We report the calculated density, volume per atom and band gap of 7 crystals of space group Cm that contain phosphorus. All values come from LAK runs in VASP. Some of the crystals considered here are hypothetical, and calculations of this type cannot show whether they can be prepared.

| crystal | density (g/cm³) | volume per atom (Å³) | band gap (eV) |
|---|---|---|---|
| In4SbAs2P | 5.11 | 30.95 | 0.000 |
| In2AsP | 4.92 | 28.32 | 0.781 |
| Ga4As3P | 4.79 | 23.17 | 1.302 |
| AlGaIn4P6 | 4.17 | 24.64 | 1.731 |
| InP2N3 | 4.13 | 14.66 | 1.163 |
| Al3GaSb3P | 4.06 | 27.98 | 0.852 |
| Al4As3P | 3.31 | 22.82 | 2.355 |

The largest volume per atom belongs to In4SbAs2P (30.95 Å³), the smallest to InP2N3 (14.66 Å³). A larger band gap mostly goes with a smaller volume per atom. The trend does not hold for AlGaIn4P6 and InP2N3. Although the band gap of AlGaIn4P6 is larger (1.731 eV versus 1.163 eV), its volume per atom, 24.64 Å³, is larger than that of InP2N3, 14.66 Å³.